Table: maximum shift of a host atom, gap between filled and empty levels and defect formation energy for point defects in crystals that contain hafnium

Here we have 15 point defects in crystals that contain hafnium. For each one the table gives the maximum shift of a host atom, gap between filled and empty levels and defect formation energy. These are calculated values, from r2SCAN runs in VASP 6.6.1.

| crystal | crystal structure | defect | max. shift of a host atom (Å) | gap between filled and empty levels (eV) | defect formation energy (eV) |
|---|---|---|---|---|---|
| HfPdSn | half-Heusler | Sn vacancy, cell of 23 atoms | 0.02 | 0.00 | 4.3 |
| ZrHfO4 | P-4m2 | Hf-on-Zr antisite, cell of 24 atoms | 0.02 | 4.89 | -0.3 |
| HfSnS4 | Imma | Hf-on-Sn antisite, cell of 24 atoms | 0.07 | 0.53 | -4.2 |
| RbHf2GaO6 | P4/mmm | Ga-on-Hf antisite, cell of 30 atoms | 0.08 | 0.02 | 7.3 |
| Hf3Si3P8 | C2 | P-on-Si antisite (4-fold site), cell of 28 atoms | 0.11 | 0.00 | 0.4 |
| ZrHf2GeO8 | P2/m | Ge-on-Hf antisite, cell of 24 atoms | 0.14 | 2.80 | 6.7 |
| HfTiAl4O10 | Amm2 | O vacancy (next to 3 Al and 1 Ti), cell of 47 atoms | 0.16 | 0.87 | 6.9 |
| HfSn3O8 | Cmmm | Sn vacancy (site 2 of 2), cell of 23 atoms | 0.16 | 0.00 | 12.6 |
| Hf3N4 | I-43d | Li interstitial, cell of 29 atoms | 0.19 | 0.00 | 4.1 |
| Zr3HfO8 | Pmm2 | Zr interstitial, cell of 25 atoms | 0.21 | 0.92 | 3.2 |
| Zr3HfSi4S4 | I4mm | Si interstitial, cell of 25 atoms | 0.24 | 0.00 | 5.2 |
| HfSiSn2O8 | Immm | Sn vacancy, cell of 23 atoms | 0.29 | 0.00 | 11.4 |
| Zr2HfTiO8 | I-42m | Zr vacancy, cell of 23 atoms | 0.31 | 0.10 | 17.6 |
| HfWO5 | C2/m | Xe interstitial, cell of 29 atoms | 0.39 | 1.87 | 3.4 |
| SrHfSb2Te2 | P4mm | Hf-on-Sb antisite, cell of 24 atoms | 0.55 | 0.00 | 0.0 |

In this table, knowing the defect formation energy of a crystal tells you little about its maximum shift of a host atom. The two are not clearly linked. The defect energies refer to exchange of atoms with the pure elements. The defects themselves are neutral.